Table of outward shift of the neighbours and defect formation energy for point defects in crystals that contain lithium

For 17 point defects in crystals that contain lithium, the outward shift of the neighbours and defect formation energy were calculated with PBEsol using VASP 6.6.1 and are given below.

```
crystal,crystal structure,defect,mean outward shift of neighbours (Å),defect formation energy (eV)
Sr4LiMg,I422,"Li vacancy, cell of 23 atoms",0.01,0.408
Li2TaNbO6,R3,"Li-on-Nb antisite, cell of 40 atoms",0.08,12.626
Li4TaAlO6,Amm2,"Li vacancy (5-fold site), cell of 35 atoms",0.11,4.629
NaLiTa2O6,R3,"Ta vacancy (site 1 of 2), cell of 39 atoms",-0.20,17.346
LiSbS3,R3c,"S vacancy, cell of 29 atoms",0.11,0.016
Li2SnN2,P-3m1,"Li-on-Sn antisite, cell of 30 atoms",0.11,3.373
Li2Si,R-3m,"Si-on-Li antisite (13-fold site), cell of 24 atoms",-0.05,0.394
LiRh,WC type,"Rh vacancy, cell of 35 atoms",-0.01,1.665
Li2Fe2CS,P4mm,"Fe vacancy, cell of 23 atoms",0.04,1.097
Li3Sb,Cu3Au type,"Li vacancy (site 1 of 2), cell of 31 atoms",-0.03,1.200
Li4Pd3Pt3B2,P2_1,"Li-on-Pt antisite (site 1 of 3), cell of 24 atoms",0.22,0.309
Li11Mg,P-6m2,"Li vacancy (site 2 of 6), cell of 47 atoms",0.02,0.508
LiNbO3,R3c,"Li vacancy, cell of 39 atoms",0.11,5.202
KLiTe,P4/nmm,"Li-on-Te antisite, +1.5% biaxial strain in the (001) plane, cell of 24 atoms",0.10,4.639
LiHg,R-3m,"Hg vacancy, cell of 31 atoms",-0.04,0.092
Li3Ag3BrCl5,P3m1,"Ag vacancy (site 2 of 3), cell of 35 atoms",0.03,0.276
LiH2N,I-4,"Li vacancy (14-fold site), cell of 31 atoms",-0.11,3.421
```

The outward shift of the neighbours and the defect formation energy vary largely independently of each other in the table. Crystals that contain tantalum, 3 in number, average 11.534 eV in defect formation energy, while the remaining crystals average 1.614 eV. The defect formation energy ranges from 0.016 eV for the S vacancy in LiSbS3 to 17.346 eV for the Ta vacancy in NaLiTa2O6. Defect energies are stated for neutral defects, with atoms exchanged with the pure elements.